This memo covers 9 crystals of four elements. For each, minimum direct gap, extinction coefficient at 589 nm and refractive index at 589 nm were calculated with mTASK, using VASP. All geometries come from a prior relaxation with r2SCAN.

| crystal | minimum direct gap (eV) | extinction coefficient at 589 nm | refractive index at 589 nm |
|---|---|---|---|
| SrCaZr2O6 (P4/mmm) | 4.96 | 0.00 | 1.9 |
| Sc2In2Sb3F3 (C2) | 0.40 | 1.52 | 3.5 |
| Ga2TeSeS (Cc) | 3.17 | 0.00 | 2.4 |
| SrCaSn2O6 (P4/mmm) | 3.15 | 0.00 | 1.8 |
| Sc2In2P3F3 (C2) | 1.60 | 0.17 | 2.9 |
| CaMg2PN (P4/mmm) | 1.72 | 0.15 | 2.7 |
| CaMg2AsN (P4/mmm) | 1.44 | 0.22 | 2.9 |
| CaMg2BiN (P4/mmm) | 0.87 | 0.48 | 3.1 |
| CaMg2SbN (P4/mmm) | 1.25 | 0.45 | 3.0 |

CaMg2PN 0.15, CaMg2AsN 0.22, CaMg2SbN 0.45, CaMg2BiN 0.48: one element steps down its group, and the extinction coefficient at 589 nm goes up at every step. Sorting by extinction coefficient at 589 nm roughly reverses the order by minimum direct gap. A higher extinction coefficient at 589 nm mostly means a smaller minimum direct gap.